Results for crystals of space group Pmm2: mean nearest-neighbour distance, band gap and effective hole mass

The table lists mean nearest-neighbour distance, band gap and effective hole mass for 6 crystals of space group Pmm2, calculated with rev-vdW-DF2 in VASP.

| crystal | mean nearest-neighbour distance (Å) | band gap (eV) | hole mass (mₑ) |
|---|---|---|---|
| AlB3P2N2 | 1.6095 | 0.5 | 0.37 |
| Al4B4AsN7 | 1.6155 | 1.2 | 0.40 |
| AlB3As2N2 | 1.6333 | 0.3 | 0.31 |
| Ca2TaBiO6 | 2.0598 | 1.5 | 1.24 |
| TaPb2BiO6 | 2.0953 | 1.3 | 1.41 |
| WMo3Se8 | 2.5406 | 0.8 | 0.98 |

Of all entries, Ca2TaBiO6 has the largest band gap (1.5 eV) and AlB3As2N2 the smallest band gap (0.3 eV). There is a tendency for the band gap to be larger in crystals whose effective hole mass is larger.

The tendency does not hold for TaPb2BiO6 and Ca2TaBiO6. The effective hole mass of TaPb2BiO6 is larger, at 1.41 mₑ against 1.24 mₑ, but its band gap is smaller: 1.3 eV against 1.5 eV. Of the crystals in the table, 3 contain boron. Their mean band gap is 0.7 eV, and that of the others is 1.2 eV.